This table gives calculated values of the volume per atom, maximum zone-centre phonon frequency without LO shift and density for 10 crystals that contain cadmium. The calculations used PBE as implemented in VASP 6.6.1. Measured volumes are usually slightly smaller than those from PBE, and measured densities correspondingly slightly higher. These calculations say nothing about whether each crystal can be made, and some of the crystals exist only on paper.

```
crystal,volume per atom (Å³),"max. phonon at Γ, no LO shift (cm⁻¹)",density (g/cm³)
ZnCdHg2Te4 (Pmm2),34.8,160.28,6.5
Cd2HgTe2Se (I-4m2),34.2,153.32,6.1
CdHg2Te3 (C2),34.1,171.59,7.3
MgCd4Se5 (R3m),29.2,286.94,4.9
MgCd3Se4 (Amm2),29.1,263.77,4.8
Cd4SeS3 (Pmm2),27.0,273.58,4.8
CdP2 (Pna2_1),23.9,446.76,4.0
Mg2CdAsP (P3m1),21.3,287.99,4.2
Mg2ZnCdO4 (P4mm),11.0,555.19,5.5
Mg3CdO4 (Pm-3m),11.0,552.46,4.7
```

- The maximum zone-centre phonon frequency without LO shift ranges from 153.32 cm⁻¹ for Cd2HgTe2Se to 555.19 cm⁻¹ for Mg2ZnCdO4.
- There is a tendency for the volume per atom to be smaller where the maximum zone-centre phonon frequency without LO shift is higher.
- One counterexample is ZnCdHg2Te4, whose maximum zone-centre phonon frequency without LO shift of 160.28 cm⁻¹ is higher than that of Cd2HgTe2Se (153.32 cm⁻¹), although its volume per atom, 34.8 Å³, is larger than the 34.2 Å³ of Cd2HgTe2Se.
- The 3 crystals that contain tellurium have a mean maximum zone-centre phonon frequency without LO shift of 161.73 cm⁻¹, compared with 380.96 cm⁻¹ for the others.